# Films with (010) faces: ionisation energy and band gap

Below are the ionisation energy and band gap of 12 films with (010) faces. All values were calculated with RPBE using VASP 6.6.1. All calculations start from structures relaxed with PBE.

| crystal | crystal structure | film | ionisation energy (eV) | band gap (eV) |
|---|---|---|---|---|
| Sc4AlInN6(010) | Cmmm | 6.7 Å | 3.517 | 1.0 |
| SiGe2C3(010) | Cm | 9.6 Å | 4.517 | 0.2 |
| Na2Bi2TeS3(010) | Cm | 10.4 Å | 4.630 | 1.0 |
| GaIn4As5(010) | Imm2 | 10.8 Å | 4.793 | 0.6 |
| AlGaInAs3(010) | Imm2 | 10.4 Å | 4.889 | 0.9 |
| ZnCdHgTe3(010) | – | 9 Å, Te at the surface | 5.055 | 1.1 |
| AlIn2AsP2(010) | Imm2 | 12.4 Å | 5.103 | 1.3 |
| Si3Ge(010) | P2_1/m | 5.8 Å, H-capped | 5.123 | 2.1 |
| LiBC5(010) | Amm2 | 11.5 Å | 5.131 | 0.3 |
| ZnCd2Se2S(010) | Cm | 8.4 Å | 5.753 | 1.7 |
| ZrHfO4(010) | Pc | 5.3 Å | 7.037 | 4.0 |
| TiO2(010) | Pnma | 7.5 Å | 7.584 | 3.3 |

The highest ionisation energy in the table belongs to TiO2(010) (7.584 eV), the lowest to Sc4AlInN6(010) (3.517 eV). As a rule, a larger band gap goes with a higher ionisation energy in this table, though not in every case. Against the tendency, Sc4AlInN6(010) has a larger band gap than LiBC5(010) (1.0 eV against 0.3 eV) and still an ionisation energy that is lower, 3.517 eV against 5.131 eV. The 4 crystals that contain indium have a mean ionisation energy of 4.575 eV, the others one of 5.604 eV.